# Longitudinal speed of sound and density of states near the Fermi level of crystals of space group Fm-3m: calculated values

The table lists the longitudinal speed of sound and density of states near the Fermi level of 10 crystals of space group Fm-3m, which I calculated with PBEsol in VASP 6.6.1.

| crystal | longitudinal speed of sound (km/s) | DOS within 0.2 eV of the Fermi level (states/eV per atom) |
|---|---|---|
| BaCaNb2O6 | 7.208 | 0.25 |
| Ba2TiMoO6 | 7.008 | 0.32 |
| BaSrNb2O6 | 6.989 | 0.25 |
| Ni7Sb | 5.673 | 1.39 |
| NiCu7 | 5.266 | 0.32 |
| TaW3 | 5.003 | 0.39 |
| Pd7Sb | 4.603 | 1.19 |
| GaPt7 | 4.279 | 1.13 |
| AuPt7 | 4.123 | 1.51 |
| Au7W | 3.391 | 1.17 |

- The longitudinal speed of sound and the density of states near the Fermi level tend to run against each other: a higher longitudinal speed of sound mostly comes with a lower density of states near the Fermi level.
- This does not hold for Ni7Sb and GaPt7. With 5.673 km/s against 4.279 km/s, Ni7Sb has the higher longitudinal speed of sound, yet its density of states near the Fermi level is higher: 1.39 states/eV per atom against 1.13 states/eV per atom.
- BaCaNb2O6 has the highest longitudinal speed of sound in the table (7.208 km/s), and Au7W has the lowest longitudinal speed of sound (3.391 km/s).
- Split by whether they contain oxygen, the crystals give mean longitudinal speeds of sound of 7.068 km/s (the 3 that do) and 4.620 km/s (the rest).